For 8 crystals of three elements, the band gap and effective hole mass given below were calculated with r2SCAN, using GPAW 26.7.0.

| crystal | structure | band gap (eV) | hole mass (mₑ) |
|---|---|---|---|
| WPbO4 | P2_13 | 4.834 | 4.213 |
| HfSiO4 | P321 | 5.114 | 1.528 |
| SnCO4 | P321 | 1.524 | 0.695 |
| Zn5HgSe6 | Pm | 1.161 | 0.278 |
| HfPbN2 | P4/nmm | 0.960 | 0.274 |
| HgPb5S6 | P-6m2 | 0.454 | 0.266 |
| Si9Ge2Sn | Fmm2 | 0.355 | 0.240 |
| AlIn7P8 | P-42m | 1.324 | 0.206 |

The table shows a tendency for the band gap to rise with the effective hole mass. HfPbN2 and AlIn7P8 are one exception. HfPbN2 has the larger effective hole mass of the two, 0.274 mₑ compared with 0.206 mₑ, while its band gap, 0.960 eV, is smaller than that of AlIn7P8, 1.324 eV. Averaged over the 3 crystals that contain oxygen, the band gap is 3.824 eV. Over the other crystals it is 0.851 eV.